This page collects calculated band gap on the k-point mesh, volume per atom and maximum atomic spin moment for 12 crystals that contain cobalt. The calculations used PBE+U in VASP. Zero stands for any gap under 0.1 eV.

| crystal | structure | gap on the k-point mesh (eV) | volume per atom (Å³) | max. spin moment of an atom (μB) |
|---|---|---|---|---|
| GdAlCo4 | P6/mmm | 0.0 | 14.39 | 7.03 |
| SrMn2CoO6 | C2/m | 0.0 | 11.10 | 3.66 |
| GdZrCo12P7 | P-6 | 0.0 | 11.85 | 6.88 |
| Eu3Al2Co6 | Im-3m | 0.0 | 17.05 | 6.80 |
| Fe2Co3RuO8 | Cm | 0.0 | 11.04 | 4.17 |
| CrCoSbO6 | P4_2nm | 0.4 | 10.70 | 3.10 |
| Li3Co4SnO8 | C2/m | 0.6 | 9.75 | 2.95 |
| VCoGeO4 | Pnma | 0.7 | 11.84 | 2.71 |
| Eu3Ta2CoO9 | P-3m1 | 1.2 | 13.25 | 6.73 |
| GaCdCoO4 | Pnma | 1.6 | 10.20 | 0.00 |
| Na6Co2O5 | P4_2/mnm | 1.7 | 15.20 | 2.49 |
| V2CoP4O14 | P-1 | 2.0 | 12.09 | 2.78 |

In this table, the band gap on the k-point mesh tends to drop as the maximum atomic spin moment rises. Eu3Ta2CoO9 breaks the pattern when set beside CrCoSbO6. Its maximum atomic spin moment is larger (6.73 μB against 3.10 μB). Its band gap on the k-point mesh, however, is larger (1.2 eV against 0.4 eV). The tendency also fails for V2CoP4O14 and GaCdCoO4. V2CoP4O14 has a larger maximum atomic spin moment than GaCdCoO4 (2.78 μB vs. 0.00 μB). Its band gap on the k-point mesh, however, is larger than that of GaCdCoO4 (2.0 eV vs. 1.6 eV). Not every crystal here is known to be makeable. Calculations like these cannot settle that. Some exist only on paper.